## Table of minimum optical phonon frequencies for crystals that contain tungsten

Listed below are 12 crystals that contain tungsten with their minimum optical phonon frequencies, as calculated with PET-MAD-S 1.6 in UPET. Mean atomic masses were taken from the composition given by each formula and were not part of the calculated results.

```
crystal   structure  min. optical phonon at Γ (cm⁻¹)  mean atomic mass (u)
W2Mo      CdI2 type                           159.69                 154.5
NbW3         P4/mmm                           130.15                 161.1
TaWO4         I-4m2                            76.22                  71.5
InWAs3         R-3c                           -39.42                 104.7
CuWPb2S6       I4/m                           -47.84                  85.4
LuWAs3         R-3c                           -60.96                 116.7
Nb2PtW         Amm2                           -67.11                 141.2
NbAl6W2        C222                           -98.21                  69.2
LiLaW2S8        I-4                           -98.46                  64.2
ZrWO5          I4mm                          -172.43                  50.7
W2TeO9         Cmmm                          -248.67                  53.3
HfWH2O6         R-3                         -1502.37                  46.0
```

Of the crystals listed, W2Mo had the highest minimum optical phonon frequency, 159.69 cm⁻¹, and HfWH2O6 had the lowest minimum optical phonon frequency, -1502.37 cm⁻¹. The table showed a tendency for crystals of higher mean atomic mass to have a higher minimum optical phonon frequency.

Compared with TaWO4, Nb2PtW had a higher mean atomic mass, 141.2 u against 71.5 u, but a lower minimum optical phonon frequency, -67.11 cm⁻¹ against 76.22 cm⁻¹, contrary to the tendency. The 4 crystals that contain oxygen had a mean minimum optical phonon frequency of -461.81 cm⁻¹, the others a mean of -15.27 cm⁻¹. Imaginary frequencies were listed as negative numbers in the phonon table. Where one appeared, the structure was not stable in the form given. The calculations did not settle whether each of these crystals can be made. Some of them exist only on paper.